The elastic constant C11, longitudinal speed of sound and volume per atom of 11 crystals that contain bromine were calculated with PBEsol, using SIESTA, and are collected in the table.

| crystal | structure | C11 (GPa) | longitudinal speed of sound (km/s) | volume per atom (Å³) |
|---|---|---|---|---|
| CsBr | CsCl type | 34.80 | 2.62 | 37.70 |
| CsBr | rock salt | 42.54 | 2.75 | 44.32 |
| TlBr | CsCl type | 47.00 | 2.44 | 30.17 |
| KBr | CsCl type | 47.41 | 3.29 | 30.30 |
| NaBr | rock salt | 48.32 | 3.42 | 26.19 |
| Li4BrCl3 | R-3m | 64.28 | 5.03 | 17.41 |
| Ag2BrCl | R-3m | 65.82 | 3.21 | 21.69 |
| Ca2PBr | R-3m | 77.56 | 4.78 | 26.25 |
| Sr2H2BrCl | P4mm | 77.59 | 4.24 | 20.03 |
| Cu2BrCl | R-3m | 84.46 | 3.77 | 17.17 |
| Li4BrN | R-3m | 85.63 | 5.75 | 13.79 |

The extremes of volume per atom are CsBr (rock salt) with 44.32 Å³ and Li4BrN with 13.79 Å³. Where the volume per atom is larger, the elastic constant C11 is mostly lower. Ca2PBr and Li4BrCl3 go against this: Ca2PBr has the larger volume per atom (26.25 Å³ against 17.41 Å³), yet its elastic constant C11 is higher (77.56 GPa against 64.28 GPa). Compare NaBr and Ca2PBr: the volume per atom is 26.19 Å³ and 26.25 Å³, practically the same, but the elastic constant C11 is 48.32 GPa and 77.56 GPa.